Below are 10 crystals of space group Immm. For each one, the table shows the product of resistivity and mean free path, formation energy and volume per atom that come out of our PBEsol calculations in the unnamed code.

```
crystal	resistivity × mean free path (×10⁻¹⁶ Ω m²)	formation energy (eV/atom)	volume per atom (Å³)
Nb2PtSi2	18.73	-0.792	15.09
Lu2AlSi2	15.04	-0.744	18.51
Hf2AlSi2	15.42	-0.702	16.41
RuP2	13.21	-0.307	14.59
TiMo3	7.99	-0.150	15.27
Nb3Al	9.31	-0.101	17.20
AlMo3	9.91	-0.094	15.10
WMo3	6.57	-0.008	15.42
NiRh2	4.90	0.034	12.54
Cu2Rh	7.31	0.105	12.21
```

If we compare any two crystals, the one with the higher formation energy most often has the smaller product of resistivity and mean free path. Not every pair follows it. AlMo3 has a formation energy of -0.094 eV/atom and TiMo3 one of -0.150 eV/atom, but the product of resistivity and mean free path of AlMo3 is 9.91 ×10⁻¹⁶ Ω m², which is larger than the 7.99 ×10⁻¹⁶ Ω m² of TiMo3.